Table entries give the Young's modulus, Debye temperature and minimum optical phonon frequency for 7 crystals of space group C2/m. These values come from PBEsol calculations carried out in VASP 6.6.1.

```json
[
  {"crystal": "Zn2GeSn2O8", "Young's modulus (GPa)": 69.4, "elastic Debye temperature (K)": 311.3, "min. optical phonon at Γ (cm⁻¹)": 85.83},
  {"crystal": "Y2C3N6", "Young's modulus (GPa)": 120.3, "elastic Debye temperature (K)": 511.6, "min. optical phonon at Γ (cm⁻¹)": 109.12},
  {"crystal": "Ge3PbO8", "Young's modulus (GPa)": 254.2, "elastic Debye temperature (K)": 558.3, "min. optical phonon at Γ (cm⁻¹)": 93.04},
  {"crystal": "YAl2GaN4", "Young's modulus (GPa)": 309.6, "elastic Debye temperature (K)": 724.9, "min. optical phonon at Γ (cm⁻¹)": 116.63},
  {"crystal": "Sc4InN5", "Young's modulus (GPa)": 343.4, "elastic Debye temperature (K)": 753.9, "min. optical phonon at Γ (cm⁻¹)": 127.56},
  {"crystal": "W3Si4Ge2", "Young's modulus (GPa)": 427.2, "elastic Debye temperature (K)": 561.0, "min. optical phonon at Γ (cm⁻¹)": 144.56},
  {"crystal": "W6C5", "Young's modulus (GPa)": 537.6, "elastic Debye temperature (K)": 541.7, "min. optical phonon at Γ (cm⁻¹)": 101.58}
]
```

Crystals with a higher Debye temperature tend to have a higher minimum optical phonon frequency as well. The tendency does not hold for Ge3PbO8 and Y2C3N6. Of the two, Ge3PbO8 has the higher Debye temperature, at 558.3 K compared with 511.6 K. Its minimum optical phonon frequency, however, is lower: 93.04 cm⁻¹ compared with 109.12 cm⁻¹. The minimum optical phonon frequency ranges from 85.83 cm⁻¹ for Zn2GeSn2O8 to 144.56 cm⁻¹ for W3Si4Ge2. The Debye temperature hardly separates Ge3PbO8 (558.3 K) from W3Si4Ge2 (561.0 K). The minimum optical phonon frequency does, with 93.04 cm⁻¹ against 144.56 cm⁻¹.